This table holds the density of states near the Fermi level and work function of 13 films with (001) faces, calculated with PBEsol in VASP. Structure relaxation was done earlier, with PBE.

```
crystal,crystal structure,film,DOS within 0.2 eV of the Fermi level (states/eV per atom),work function (eV)
TiSi(001),Pnma,5.0 Å,1.270,4.4
MoSi(001),P2_13,9.8 Å,0.726,4.2
MnGaGe(001),P4/nmm,17.6 Å,0.544,4.8
NiCu2Sn(001),Cmcm,8.6 Å,0.503,4.7
ZrHfN2(001),I4_1/amd,4.6 Å,0.502,2.8
NiPd2IrGe2(001),P-4m2,19.3 Å,0.469,4.8
TiSi2(001),Cmcm,7.2 Å,0.464,4.5
Zr2TiC3(001),Immm,4.9 Å,0.452,3.4
ZrN(001),rock salt,9.2 Å,0.435,2.3
NiB(001),Cmcm,6.0 Å,0.362,5.2
Pd2SiGe(001),P2_1,21.4 Å,0.357,4.6
Hf3Nb2C5(001),–,"12 Å, Nb at the surface",0.178,3.8
HfC(001),rock salt,7.0 Å,0.172,3.9
```

I see no clear relation between work function and density of states near the Fermi level in this table. The work function ranges from 2.3 eV for ZrN(001) to 5.2 eV for NiB(001). Mean work function: 2.8 eV for the 3 crystals that contain zirconium, 4.5 eV for the others.